### Crystals that contain antimony: mean nearest-neighbour distance, minimum direct gap and formation energy

For 11 crystals that contain antimony the calculated mean nearest-neighbour distance, minimum direct gap and formation energy are given below. The calculations used WC and were run in SIESTA.

```
crystal       structure  mean nearest-neighbour distance (Å)  minimum direct gap (eV)  formation energy (eV/atom)
Al6SbAs5             Cm                                2.481                      1.0                      -0.396
Ba2LaSbO6          C2/m                                2.204                      3.4                      -2.718
Al3SbAsP           Imm2                                2.480                      1.1                      -0.360
NbFeSb     half-Heusler                                2.563                      1.1                      -0.322
B5Sb4As             R3m                                2.217                      0.9                       0.312
AlSb           wurtzite                                2.678                      1.0                      -0.138
Al5Sb4As            R3m                                2.615                      0.4                      -0.188
InAlSb2           P-4m2                                2.727                      0.5                      -0.102
Na4HgSb2           R-3m                                2.962                      0.9                      -0.363
NaAg2SbS4         I-42m                                2.487                      0.6                      -0.326
SbAsO4           I4_1/a                                1.852                      2.0                      -1.104
```

The highest formation energy in the table belongs to B5Sb4As (0.312 eV/atom), the lowest to Ba2LaSbO6 (-2.718 eV/atom). On the whole, the minimum direct gap falls as the formation energy rises: where the formation energy is higher, the minimum direct gap is mostly smaller.

Compare NbFeSb and Na4HgSb2: formation energy -0.322 eV/atom and -0.363 eV/atom, minimum direct gap 1.1 eV and 0.9 eV. Here the crystal with the higher formation energy has the larger minimum direct gap, against the trend. The same kind of departure appears for B5Sb4As and Al5Sb4As. Here B5Sb4As reaches a higher formation energy, 0.312 eV/atom as opposed to -0.188 eV/atom, and still its minimum direct gap is larger, at 0.9 eV compared with 0.4 eV for Al5Sb4As.